**Data for crystals of space group Pm that contain nitrogen: mean nearest-neighbour distance and band gap**

This table contains calculated mean nearest-neighbour distance and band gap for 11 crystals of space group Pm that contain nitrogen. Method: PW91. Code: SIESTA. Mean atomic mass: computed from the formula, independent of the calculations.

| crystal | mean nearest-neighbour distance (Å) | mean atomic mass (u) | band gap (eV) |
|---|---|---|---|
| ZrSi3GeSnN8 | 1.84 | 34.21 | 1.80 |
| ScAl2GaN4 | 1.94 | 28.08 | 3.12 |
| Zr2Si3GeN8 | 1.83 | 32.24 | 2.08 |
| Ga5In3N8 | 2.01 | 50.32 | 0.63 |
| Si3GeSn2N8 | 1.84 | 36.17 | 1.52 |
| MgScGaSnN4 | 2.05 | 39.22 | 1.12 |
| In3AsPN | 2.40 | 77.39 | 0.00 |
| ScAl2BN4 | 1.78 | 20.72 | 2.20 |
| ScAl2InN4 | 1.96 | 33.72 | 2.25 |
| TaNbCN | 2.24 | 74.97 | 0.00 |
| YScAl2N4 | 1.97 | 30.48 | 2.32 |

Crystals with a larger band gap tend to have a lower mean atomic mass. An exception is YScAl2N4: its band gap is larger than that of ScAl2BN4 (2.32 eV against 2.20 eV), yet its mean atomic mass is higher (30.48 u against 20.72 u). Within the table, the 4 crystals that contain aluminium show a mean band gap of 2.47 eV, compared with 1.02 eV for those that do not.